This entry collects the gap between filled and empty levels and defect formation energy of 15 point defects in crystals that contain zinc. The values are results of PBEsol calculations performed with GPAW.

```
crystal     crystal structure                                                               defect  gap between filled and empty levels (eV)  defect formation energy (eV)
Zn3CdSn2O8               Imm2            O vacancy (next to 1 Cd, 1 Sn and 2 Zn), cell of 27 atoms                                     0.745                         3.269
ZnHgS2                 P6_3mc                  S vacancy (next to 1 Hg and 3 Zn), cell of 31 atoms                                     0.689                         2.340
MgZnO2                   P3m1                            O vacancy (site 5 of 6), cell of 35 atoms                                     1.052                         5.322
Mg3ZnO4                  Cmmm  Zn vacancy, −1% biaxial strain in the (001) plane, cell of 31 atoms                                     0.000                         5.268
ZnCdHgTe3                P3m1                                  Hg-on-Zn antisite, cell of 24 atoms                                     0.056                         0.347
ZnCdSeS                Pmc2_1                                   S-on-Se antisite, cell of 32 atoms                                     0.960                        -0.240
Zn6SeS5                  P3m1                            S vacancy (site 2 of 5), cell of 35 atoms                                     1.532                         3.715
Zn6TeSe3S2               P3m1                     Se-on-S antisite (site 2 of 2), cell of 36 atoms                                     0.340                         0.206
Zn3CdTe4                 P3m1                                    Cd interstitial, cell of 33 atoms                                     0.060                         1.776
Zn2BeCd3S6               P3m1                            S vacancy (site 5 of 6), cell of 35 atoms                                     1.322                         2.199
ZnS                    P6_3mc                            S vacancy (site 2 of 3), cell of 35 atoms                                     2.009                         2.025
MgZnCd2O4                  Pm                  O vacancy (next to 3 Cd and 1 Mg), cell of 31 atoms                                     1.377                         2.799
Zn5Te3S2                  R3m                           Zn vacancy (site 2 of 5), cell of 29 atoms                                     0.000                         1.723
ZnCd5Te6                 P31m                    Zn-on-Cd antisite (site 2 of 2), cell of 36 atoms                                     0.737                         0.077
CdZnS2                   P3m1                    Zn-on-Cd antisite (site 3 of 3), cell of 36 atoms                                     1.255                        -0.449
```

No clear relation between the gap between filled and empty levels and the defect formation energy can be discerned in this table. With respect to gap between filled and empty levels, the O vacancy in Zn3CdSn2O8 and the Zn-on-Cd antisite in ZnCd5Te6 are almost alike, at 0.745 eV and 0.737 eV. With respect to defect formation energy, they are not: 3.269 eV against 0.077 eV. All defects considered are neutral. Their energies are given for atoms exchanged with the pure elements.